Crystals of space group R3m that contain oxygen compared by band gap and formation energy

For 8 crystals of space group R3m that contain oxygen, the band gap and formation energy were computed at the PBE level with VASP 6.6.1. The table gives the results. The mean atomic mass column is computed from the chemical formula alone.

| crystal | band gap (eV) | mean atomic mass (u) | formation energy (eV/atom) |
|---|---|---|---|
| ZnGaTlO4 | 0.33 | 58 | -1.2937 |
| HfPbO2F2 | 3.45 | 76 | -2.8168 |
| TiZnCO | 0.00 | 35 | -0.7944 |
| Na2Nb2Te3O3 | 0.00 | 66 | -1.2161 |
| FeAgSO | 0.00 | 53 | -0.3582 |
| FeAgTeO | 0.00 | 77 | -0.2638 |
| V3CrO6 | 0.00 | 30 | -1.9220 |
| FeAgSeO | 0.00 | 65 | -0.2958 |

The band gap and the formation energy tend to move in opposite directions. Where the band gap is larger, the formation energy is mostly lower. ZnGaTlO4 and V3CrO6 go against this tendency. ZnGaTlO4 has the larger band gap (0.33 eV against 0.00 eV), yet its formation energy, -1.2937 eV/atom, is higher than that of V3CrO6, -1.9220 eV/atom.